We calculate the maximum atomic spin moments of 9 crystals that contain tungsten with PBEsol, running Quantum ESPRESSO, and collect the results in this table. The mean atomic mass column needs only the formula of each crystal, not a calculation.

```
crystal,max. spin moment of an atom (μB),mean atomic mass (u)
FeWO4 (P2/c),3.4,50.61
Sr2NiWO6 (I4/m),1.6,51.38
Sr2NiWO6 (Fm-3m),1.6,51.38
Ba2FeWO6 (Fm-3m),3.5,61.03
Mn2Co4WMoP4 (Pm),2.6,62.44
Ni7W (Fm-3m),0.6,74.34
Co6WMo (P4/mmm),0.2,79.17
Mn2AlW (Heusler),0.6,80.17
TiNiCuW (F-43m),0.2,88.49
```

FeWO4 and Sr2NiWO6 (I4/m) have nearly the same mean atomic mass (50.61 u and 51.38 u) but clearly different maximum atomic spin moments (3.4 μB and 1.6 μB). A higher mean atomic mass generally goes with a smaller maximum atomic spin moment in this table. Ba2FeWO6 and Sr2NiWO6 (I4/m) run against this tendency: Ba2FeWO6 has the higher mean atomic mass (61.03 u against 51.38 u), yet its maximum atomic spin moment is larger (3.5 μB against 1.6 μB).